The table lists the density, Poisson's ratio, volume per atom and shear modulus of 18 crystals that contain molybdenum. All values were calculated with PET-MAD-S 1.6 in UPET 0.3.1.

```
crystal            density (g/cm³)  Poisson's ratio  volume per atom (Å³)  shear modulus (GPa)
WMoSiN (Pmm2)                10.47            0.296                 12.76                118.4
Hf2Ti3Mo3N8 (Pm)              9.02            0.310                 10.37                117.9
Na4WMoO8 (F-43m)              4.46            0.271                 13.28                 31.5
SrMoGeO6 (P312)               4.88            0.323                 13.32                 44.0
TaNbMo2 (P2/m)               11.53            0.316                 16.77                 64.6
Ti2NbMoC4 (P2/m)              6.59            0.244                 10.48                154.4
Ti2RuMo (P4/mmm)              7.99            0.326                 15.21                 66.0
WMo2N3 (C2/m)                11.58            0.264                  9.98                174.4
Pd3Mo (I4/mmm)               11.62            0.319                 14.83                 77.3
Hf2NbMoN4 (P-6m2)            11.53            0.222                 10.83                165.9
AgIrRuMo (P3m1)              13.77            0.336                 14.98                 76.8
TiTaMo2 (Heusler)            10.62            0.375                 16.45                 47.3
NbMoO4 (Pmn2_1)               6.15            0.321                 11.39                 90.6
TaWMoC2 (R3m)                13.40            0.295                 12.01                127.3
HfMoSi (P3m1)                 9.45            0.331                 17.73                 54.9
RhIrMo6 (P-4m2)              11.85            0.320                 15.26                 84.2
WMoSi2Ge2 (P4mm)              9.41            0.168                 14.15                156.1
W2Mo5 (R-3m)                 12.66            0.280                 15.87                100.9
```

Where the shear modulus is higher, the Poisson's ratio is usually lower. One exception concerns NbMoO4 and Na4WMoO8. Of the two, NbMoO4 has the higher shear modulus, at 90.6 GPa compared with 31.5 GPa. Its Poisson's ratio of 0.321 is nevertheless higher than the 0.271 found for Na4WMoO8. The mean shear modulus is 144.2 GPa over the 4 crystals that contain nitrogen. Over all other crystals it is 84.0 GPa. Of the crystals listed, WMo2N3 has the highest shear modulus, at 174.4 GPa. The lowest shear modulus belongs to Na4WMoO8, at 31.5 GPa.